### Elastic constant C44 and minimum optical phonon frequency of crystals of space group R3m, calculated values

The following table gives the elastic constant C44 and minimum optical phonon frequency for 15 crystals of space group R3m. These values come from SevenNet-l3i5 calculations carried out in SevenNet 0.13.0.

```
crystal     C44 (GPa)  min. optical phonon at Γ (cm⁻¹)
Tl3BiSe3          2.7                               25
MgHfZn3O6        47.5                               56
Al2Cd4AuIr        7.8                               30
GaPd5Pb           7.4                               47
CdPbTe2           0.2                               13
KGdSeO           16.7                               81
Al2CoCu2         54.8                               78
Hg7SeS6          11.6                               15
Co4Ni2Rh         74.4                               57
GePb2C            7.9                               36
CoIrRu2Si8       56.7                               59
In2Pd3PCl        15.2                               34
Li4Mg2GaAu       10.5                               51
GaHgSbTe         11.3                               27
Zr7NbC4          38.3                              137
```

- Of the crystals in the table, Co4Ni2Rh has the highest elastic constant C44 (74.4 GPa) and CdPbTe2 the lowest elastic constant C44 (0.2 GPa).
- The elastic constant C44 mostly increases together with the minimum optical phonon frequency.
- GaPd5Pb departs from this trend. Its minimum optical phonon frequency is higher than that of Hg7SeS6 (47 cm⁻¹ against 15 cm⁻¹), yet its elastic constant C44 is lower (7.4 GPa against 11.6 GPa).
- Averaged over the 3 crystals that contain cobalt, the elastic constant C44 is 62.0 GPa, against 14.8 GPa for the other crystals.